We calculated mean nearest-neighbour distance and formation energy for 11 crystals that contain gallium with SevenNet-0, using SevenNet 0.13.0. The table gives the results.

\begin{tabular}{lrr}
\hline
crystal & mean nearest-neighbour distance (Å) & formation energy (eV/atom) \\
\hline
GaAlN2 (Cm) & 1.92 & -0.992 \\
Mn6GaPbC2 (P4/mmm) & 2.11 & 0.000 \\
GaAlAs2 (R3m) & 2.48 & -0.429 \\
TiGaO3 (R3c) & 1.97 & -2.326 \\
Al2Ga3Sb5 (Imm2) & 2.69 & -0.160 \\
AlGaO3 (R-3) & 1.90 & -2.447 \\
AlGa4P2N3 (Cm) & 2.05 & -0.288 \\
GaInSb2 (Ima2) & 2.75 & -0.121 \\
AlGa2SbN2 (P3m1) & 2.12 & -0.357 \\
Ga6PN5 (Cm) & 2.01 & -0.257 \\
GaAsO4 (P3\_121) & 1.74 & -1.515 \\
\hline
\end{tabular}

In most cases, the formation energy increases as the mean nearest-neighbour distance does. One exception is GaAlAs2 compared with Ga6PN5: its mean nearest-neighbour distance is larger (2.48 Å against 2.01 Å), but its formation energy is lower (-0.429 eV/atom against -0.257 eV/atom). The mean nearest-neighbour distance of GaAlN2 (1.92 Å) is close to that of AlGaO3 (1.90 Å), yet their formation energy differs clearly, -0.992 eV/atom against -2.447 eV/atom.